Crystals of four elements: elastic constant C13 and elastic constant C11

We run PET-OMat-S calculations in UPET on 16 crystals of four elements and collect their elastic constant C13 and elastic constant C11 in the table below. Unlike the other columns, the mean atomic mass follows from the formula rather than from the calculations.

```
crystal,C13 (GPa),mean atomic mass (u),C11 (GPa)
HfCoWSi2 (I-4m2),155.5,95.5,168.5
Sc2Ni2SnTe (R3m),48.5,75.6,165.5
TiSiSnC (P3m1),61.5,51.7,106.9
Si2GeSn2Pb (P3m1),22.4,95.6,87.4
VMn2AlO6 (R3),90.5,28.4,305.3
AlGa4Sb3N2 (R3m),37.9,69.9,51.0
LaPb2BiO6 (R-3),41.1,85.8,124.8
Cs2TlAuI6 (P4/mmm),4.0,142.9,24.9
NaCuHgTe2 (P-4m2),25.3,108.5,51.6
CoCuGe2O6 (R3),90.8,36.4,257.8
HfNbSiC (P4/mmm),62.4,77.9,247.4
Ga3In3WO12 (R3),118.1,48.9,165.1
Ti2NbMoC4 (R3m),183.4,41.6,498.5
InCo3NiCu3 (P-6m2),93.2,67.6,218.5
Cd2Ni6HgPb3 (P-6m2),55.9,116.6,158.8
CdSnSeS (R-3m),39.9,85.5,87.9
```

Elastic constant C11 and elastic constant C13 tend to move together here: a higher elastic constant C11 usually comes with a higher elastic constant C13. Not every pair follows it. VMn2AlO6 has an elastic constant C11 of 305.3 GPa and HfCoWSi2 one of 168.5 GPa, but the elastic constant C13 of VMn2AlO6 is 90.5 GPa, which is lower than the 155.5 GPa of HfCoWSi2.

With 168.5 GPa for HfCoWSi2 and 165.5 GPa for Sc2Ni2SnTe, the elastic constant C11 barely differs, yet we get 155.5 GPa and 48.5 GPa for the elastic constant C13. Of all these crystals, Cs2TlAuI6 shows the lowest elastic constant C13 at 4.0 GPa, while Ti2NbMoC4 reaches 183.4 GPa, the highest elastic constant C13 here. The 3 crystals that contain cobalt have a mean elastic constant C13 of 113.2 GPa, and the others have one of 60.8 GPa.